## Computed minimum direct gap and surface energy for films with (11-20) faces

All minimum direct gap and surface energy values for the 11 films with (11-20) faces below were calculated in SIESTA at the PBEsol level.

```
crystal           crystal structure    film  minimum direct gap (eV)  surface energy (J/m²)
Ga3SbAs2(11-20)                P3m1   6.2 Å                    0.391                  0.639
CaZn2Sb2(11-20)               P-3m1   6.6 Å                    0.866                  0.651
Cs2PtC2(11-20)                P-3m1  11.2 Å                    1.168                  0.320
CdHg4S5(11-20)                  R3m   8.3 Å                    1.161                  0.357
Na2HCl(11-20)                  R-3m   5.6 Å                    3.074                  0.418
AlAs(11-20)                wurtzite   6.0 Å                    1.317                  0.814
Hg5Te3Se2(11-20)                R3m   4.5 Å                    1.601                  0.207
Ga2InSb3(11-20)                P3m1   8.8 Å                    1.006                  0.486
BaTlSiH(11-20)                 P3m1   6.8 Å                    0.557                  0.777
BN(11-20)                  wurtzite   7.6 Å                    4.151                  2.876
MgAlInO4(11-20)                 R3m   4.9 Å                    1.715                  1.462
```

At one end of the range stands BN(11-20), whose minimum direct gap of 4.151 eV is the largest in the table, and at the other end Ga3SbAs2(11-20), with 0.391 eV. Across these entries, the minimum direct gap does not follow the surface energy in any recognizable way.